# Calculated distance to the site's neighbours and change in volume per atom of point defects in crystals that contain tellurium

This table reports calculated distance to the site's neighbours and change in volume per atom for 10 point defects in crystals that contain tellurium. The calculations were made with rev-vdW-DF2 in VASP 6.6.1.

| crystal | crystal structure | defect | mean distance to neighbours (Å) | change in volume (%) |
|---|---|---|---|---|
| Ge2Sb2Te5 | P-3m1 | 12.5% Sn | 3.13 | −0.885 |
| Sb2Te3 | R-3m | Mg-doped, cell of 35 atoms | 3.00 | −1.599 |
| MoTeS | P3m1 | 25% Bi | 2.96 | 4.436 |
| HfTe2 | CdI2 type | W-doped, cell of 27 atoms | 2.80 | −2.410 |
| Mo2TeSe2S | P3m1 | I-doped, cell of 24 atoms | 2.76 | −0.530 |
| TiMoTe2S2 | P-6m2 | 25% Bi | 2.72 | 7.129 |
| W3MoTe6S2 | Pm | 8.33% Cl | 2.70 | −0.973 |
| WMoTe3S | P3m1 | Br-doped, +2.4% biaxial strain in the (0001) plane, cell of 24 atoms | 2.68 | 1.269 |
| Al2TeSe | P3m1 | Cd-doped, cell of 32 atoms | 2.67 | −0.405 |
| TiPtTe2Se2 | Pm | P-doped, cell of 24 atoms | 2.45 | −2.996 |

In this table, the change in volume per atom and the distance to the site's neighbours show no clear relation to each other.